This table holds calculated ionisation energy, electron affinity and band gap for 12 films with (110) faces. The calculations used PBEsol and were run in the unnamed plane-wave code.

| crystal | crystal structure | film | ionisation energy (eV) | electron affinity (eV) | band gap (eV) |
|---|---|---|---|---|---|
| GaP(110) | zinc blende | 5.8 Å | 5.4 | 5.098 | 0.30 |
| AgCl(110) | rock salt | 9.6 Å | 5.5 | 4.671 | 0.79 |
| InCuSe2(110) | I-42d | 10.2 Å | 5.0 | 4.477 | 0.54 |
| GaAlAs2(110) | I-42d | 10.0 Å | 5.1 | 4.460 | 0.68 |
| Cd2SeS(110) | I-42d | 6.3 Å | 5.7 | 4.135 | 1.61 |
| BaTiS4(110) | C2/c | 12.7 Å | 4.8 | 3.532 | 1.29 |
| MgZnO2(110) | P4/mmm | 17.0 Å | 4.6 | 3.205 | 1.35 |
| SrCaTe2(110) | P4/mmm | 9.7 Å | 4.5 | 2.835 | 1.70 |
| ScAlN2(110) | P4/mmm | 8.6 Å | 3.7 | 2.388 | 1.28 |
| Ca3CdO4(110) | P4/mmm | 7.1 Å | 4.2 | 2.303 | 1.91 |
| C(110) | diamond | 3.8 Å, H-capped | 3.8 | 1.073 | 2.77 |
| KF(110) | rock salt | 3.8 Å | 5.9 | 0.908 | 4.95 |

In this set, GaP(110) has the largest electron affinity and KF(110) the smallest electron affinity, with values of 5.098 eV and 0.908 eV. Crystals with a larger electron affinity mostly have a smaller band gap. An exception to this is Cd2SeS(110). Its electron affinity (4.135 eV) is larger than that of ScAlN2(110) (2.388 eV), yet its band gap (1.61 eV) is larger than the 1.28 eV of ScAlN2(110).